For this part of the report we calculated the Debye temperature, elastic constant C44 and longitudinal speed of sound of 9 crystals that contain silicon using vdW-DF-C09 in SIESTA 5.4.2, and the results are collected in the table. Unlike the other columns, the mean atomic mass is taken from the formula and not from the calculations.

| crystal | elastic Debye temperature (K) | C44 (GPa) | mean atomic mass (u) | longitudinal speed of sound (km/s) |
|---|---|---|---|---|
| Ni3Si (Cu3Au type) | 560.69 | 143 | 51.0 | 6.8 |
| HfPtSi (half-Heusler) | 307.59 | 87 | 133.9 | 4.8 |
| Sr2SiO4 (I4/mmm) | 585.98 | 74 | 38.2 | 7.0 |
| SiGe (zinc blende) | 449.66 | 69 | 50.4 | 6.3 |
| CdMoSiO6 (P312) | 478.84 | 47 | 36.9 | 6.4 |
| SiSn (zinc blende) | 307.09 | 44 | 73.4 | 4.8 |
| Sr3SiO (Pm-3m) | 367.80 | 42 | 61.4 | 5.3 |
| Cd2Si (antifluorite) | 201.85 | 19 | 84.3 | 3.8 |
| CaSiF6 (Fm-3m) | 449.19 | 9 | 22.8 | 6.6 |

In general, the longitudinal speed of sound and the Debye temperature go up together, although not in every case. One case that goes against this is CaSiF6 compared with SiGe. With a longitudinal speed of sound of 6.6 km/s against 6.3 km/s, CaSiF6 has the higher longitudinal speed of sound, but its Debye temperature of 449.19 K is lower than the 449.66 K of SiGe. The longitudinal speed of sound ranges from 3.8 km/s for Cd2Si up to 7.0 km/s for Sr2SiO4.